The table lists the Grüneisen parameter, heat capacity at 300 K and elastic constant C44 of 10 crystals of space group I4_1md. All values were calculated with PET-OMAD-S in UPET 0.3.1.

| crystal | Grüneisen parameter at 300 K | isobaric heat capacity at 300 K (J/(K·mol of atoms)) | C44 (GPa) |
|---|---|---|---|
| LaAlGe | 2.1 | 24 | 45.9 |
| LaAlSi | 1.6 | 23 | 49.9 |
| MoAs | 1.6 | 23 | 65.5 |
| NbAs | 1.6 | 23 | 76.4 |
| MoP | 1.6 | 22 | 85.6 |
| TaAs | 1.6 | 23 | 89.4 |
| WP | 1.6 | 22 | 93.4 |
| TaP | 1.5 | 22 | 106.4 |
| NbN | 1.6 | 19 | 167.9 |
| TaN | 1.8 | 19 | 180.3 |

The heat capacity at 300 K tends to be lower in crystals whose elastic constant C44 is higher. An exception is TaAs. Its elastic constant C44 is higher than that of MoP (89.4 GPa against 85.6 GPa), but its heat capacity at 300 K is higher: 23 J/(K·mol of atoms) against 22 J/(K·mol of atoms). Replacing one element by the next in its group lowers the elastic constant C44 each time: TaN 180.3 GPa, TaP 106.4 GPa, TaAs 89.4 GPa.